### Results for crystals that contain nitrogen: formation energy and maximum zone-centre phonon frequency without LO shift

Here I collect 14 crystals that contain nitrogen together with their formation energy and maximum zone-centre phonon frequency without LO shift. All values come from my own PET-OMat-S calculations in UPET.

\begin{tabular}{lrrr}
\hline
crystal & structure & formation energy (eV/atom) & max. phonon at Γ, no LO shift (cm⁻¹) \\
\hline
FeCoN & Pmn2\_1 & -0.0236 & 561.4 \\
InB2PN2 & Cm & -0.1786 & 1442.2 \\
CaGaTlN2 & Cm & -0.1996 & 490.0 \\
Ta2RuN3 & P-6 & -0.4088 & 717.1 \\
ZrMo2N3 & Immm & -0.7321 & 618.2 \\
MgWN2 & P6\_3/mmc & -0.9558 & 763.4 \\
HfNb3CN3 & Amm2 & -1.0906 & 700.8 \\
LaScAlN3 & I4mm & -1.2097 & 756.5 \\
Zr2Hf2C3N & R-3m & -1.2153 & 670.0 \\
HfTaNbN3 & Imm2 & -1.2626 & 593.1 \\
LaHfN2 & P4/mmm & -1.2770 & 499.0 \\
YSc2InN4 & Pmmm & -1.3049 & 589.1 \\
Li6NCl3 & I4/m & -1.3230 & 671.1 \\
ZrHfV2N4 & Cmmm & -1.3502 & 657.2 \\
\hline
\end{tabular}

If we sort the table by formation energy, ZrHfV2N4 comes at one end with −1.3502 eV/atom and FeCoN at the other with −0.0236 eV/atom. A plot of formation energy against maximum zone-centre phonon frequency without LO shift for these crystals would show no clear trend. With 490.0 cm⁻¹ and 499.0 cm⁻¹, CaGaTlN2 and LaHfN2 are almost equal in maximum zone-centre phonon frequency without LO shift. Their formation energy, however, is −0.1996 eV/atom and −1.2770 eV/atom.

Calculations of this kind leave open whether each of these crystals can be made. A few exist only on paper.